**The gap between filled and empty levels and maximum atomic spin moment of point defects in crystals that contain tin**

None of the numbers in this table were measured. They are the gap between filled and empty levels and maximum atomic spin moment of 9 point defects in crystals that contain tin, computed with r2SCAN in the unnamed plane-wave code. These calculations start from structures that had already been relaxed, using PBE rather than the method applied here.

```
crystal,crystal structure,defect,gap between filled and empty levels (eV),max. spin moment of an atom (μB)
CdSnF6,R-3,"Ga-doped, +3% biaxial strain in the (0001) plane, cell of 32 atoms",0.000,0.1
Ba2TiSnO6,Amm2,"Ba vacancy, cell of 29 atoms",0.000,0.2
Hf2SiSnO8,I-4m2,"Hf vacancy (4-fold site), cell of 47 atoms",0.000,0.4
MgZnSn4O10,Amm2,"Ga-doped, cell of 48 atoms",0.000,0.1
GeSnO4,P2_1/c,"Ge vacancy, cell of 35 atoms",0.075,0.6
HfZn2SnO6,R3,"Zn vacancy (site 2 of 2), cell of 39 atoms",0.104,0.2
Mg2Zn3SnSe3S3,P31m,"As-doped, cell of 36 atoms",0.175,0.2
SnSe2,I-42d,"As-doped, cell of 30 atoms",0.965,0.4
SnSiO4,C222_1,"F-doped, cell of 24 atoms",1.160,0.1
```

There is no evident pattern connecting the maximum atomic spin moment with the gap between filled and empty levels among these crystals.